Summary of density of states near the Fermi level, density, volume per atom and formation energy across crystals that contain nitrogen

I've put the density of states near the Fermi level, density, volume per atom and formation energy of 8 crystals that contain nitrogen into the table below. The figures come from PBEsol calculations run in the unnamed plane-wave code.

```
crystal,structure,DOS within 0.2 eV of the Fermi level (states/eV per atom),density (g/cm³),volume per atom (Å³),formation energy (eV/atom)
HfV3N4,I4/mmm,0.831,8.640,9.3,-1.27
TiMoN2,P6_3/mmc,0.588,7.416,9.6,-1.14
ZrV2CN2,P3m1,0.610,6.641,9.7,-1.06
V3GeN,Cmcm,0.763,6.896,11.5,-0.85
NbVN,P3m1,0.474,7.341,11.9,-0.95
Ti2N,P-31m,0.832,5.099,11.9,-1.41
Hf4N3,I4/mmm,0.431,13.781,13.0,-1.62
Hf2TiNbN2,Amm2,0.429,10.489,13.9,-1.29
```

Ti2N has the highest density of states near the Fermi level in the table, at 0.832 states/eV per atom, and Hf2TiNbN2 the lowest, at 0.429 states/eV per atom. If you compare two crystals, the one with the higher density of states near the Fermi level usually has the lower density. There are exceptions, such as HfV3N4 compared with ZrV2CN2. The density of states near the Fermi level is higher for HfV3N4, at 0.831 states/eV per atom rather than 0.610 states/eV per atom, and yet the density is higher, at 8.640 g/cm³ rather than 6.641 g/cm³. HfV3N4 and Ti2N have almost the same density of states near the Fermi level (0.831 states/eV per atom and 0.832 states/eV per atom), but their density differs clearly (8.640 g/cm³ against 5.099 g/cm³).